Listed below are the degree of spin polarisation near the Fermi level, elastic constant C13 and maximum atomic spin moment of 13 crystals of space group P4/mmm that contain carbon, each of them calculated at the PBEsol level with the unnamed plane-wave code.

```
crystal    degree of spin polarisation (%)  C13 (GPa)  max. spin moment of an atom (μB)
Mn6AlAuC2                              8.7        101                               2.6
Mn6AlAgC2                             13.4         94                               2.6
Mn6AlCuC2                             17.6         90                               2.2
Mn6AlNiC2                              1.8         75                               2.1
ZrCrCN                                43.6        104                               2.0
HfCrCN                                46.4        103                               2.0
TaCrC2                                46.9        102                               1.8
NbCrC2                                39.8        115                               1.6
CrMoC2                                28.7        137                               1.5
TiCrCN                                34.5        108                               1.1
VCrCN                                 24.7        139                               1.0
TiCo6AgC2                             51.7        155                               0.9
LiTiCo6C2                             45.1        120                               0.4
```

Within this set, TiCo6AgC2 has the highest elastic constant C13, at 155 GPa, whereas Mn6AlNiC2 has the lowest elastic constant C13, at 75 GPa. The maximum atomic spin moment and the elastic constant C13 tend to run in opposite directions here: a larger maximum atomic spin moment usually goes together with a lower elastic constant C13. The comparison between Mn6AlAuC2 and Mn6AlNiC2 does not fit this picture. The maximum atomic spin moment of Mn6AlAuC2 is 2.6 μB, larger than the 2.1 μB of Mn6AlNiC2, but the elastic constant C13 of Mn6AlAuC2 is higher, at 101 GPa compared with 75 GPa. Averaging the elastic constant C13 separately gives 90 GPa for the 4 crystals that contain manganese and 120 GPa for the rest of the table.